The table below lists the shear modulus, mean nearest-neighbour distance and longitudinal speed of sound of 9 crystals that contain arsenic, all calculated with optB88-vdW in CP2K.

| crystal | structure | shear modulus (GPa) | mean nearest-neighbour distance (Å) | longitudinal speed of sound (km/s) |
|---|---|---|---|---|
| In2SbAs | R3m | 20 | 2.74 | 3.564 |
| SrCa2As2 | P-3m1 | 22 | 2.99 | 4.470 |
| AlIn2Sb2As | I-4m2 | 23 | 2.71 | 3.881 |
| AlInSbAs | P3m1 | 25 | 2.59 | 4.173 |
| AlGaInAs3 | P3m1 | 33 | 2.52 | 4.624 |
| AlInAsP | P3m1 | 33 | 2.50 | 5.092 |
| GaAs | zinc blende | 38 | 2.50 | 4.675 |
| AgAsN2 | I-42d | 40 | 1.98 | 5.137 |
| TaAs | I4_1md | 89 | 2.63 | 4.916 |

The shear modulus ranges from 20 GPa for In2SbAs up to 89 GPa for TaAs. As a rule of thumb, a higher longitudinal speed of sound goes with a higher shear modulus in this table, with some exceptions.

AlInAsP and GaAs go against this. Although AlInAsP has the higher longitudinal speed of sound of the two (5.092 km/s and 4.675 km/s), its shear modulus of 33 GPa is lower than the 38 GPa of GaAs. Averaged over the 5 crystals that contain indium, the shear modulus is 27 GPa, compared with 47 GPa for the remaining crystals.

These calculations say nothing about whether each crystal can be made. Several are known only on paper.